Calculated shear modulus, longitudinal speed of sound, Debye temperature and band gap of crystals of space group Pm-3m that contain tellurium

For 7 crystals of space group Pm-3m that contain tellurium, the shear modulus, longitudinal speed of sound, Debye temperature and band gap were calculated with r2SCAN, using VASP 6.6.1, and are summarised in the table.

| crystal | shear modulus (GPa) | longitudinal speed of sound (km/s) | elastic Debye temperature (K) | band gap (eV) |
|---|---|---|---|---|
| HgPb3Te4 | 21 | 2.9 | 163 | 0.0 |
| Hg3PbTe4 | 16 | 2.8 | 144 | 0.0 |
| SnPb3Te4 | 27 | 3.2 | 192 | 0.3 |
| Pb4Te3Se | 27 | 3.2 | 189 | 0.4 |
| Pb4TeS3 | 30 | 3.5 | 215 | 0.4 |
| Pb4TeSe3 | 29 | 3.3 | 199 | 0.5 |
| K3TeF | 16 | 3.8 | 245 | 3.1 |

The longitudinal speed of sound and the band gap tend to rise together, with a higher longitudinal speed of sound usually accompanied by a larger band gap. One departure from this is found for Pb4TeS3 compared with Pb4TeSe3. The longitudinal speed of sound is higher for Pb4TeS3 (3.5 km/s against 3.3 km/s), but the band gap is smaller (0.4 eV against 0.5 eV).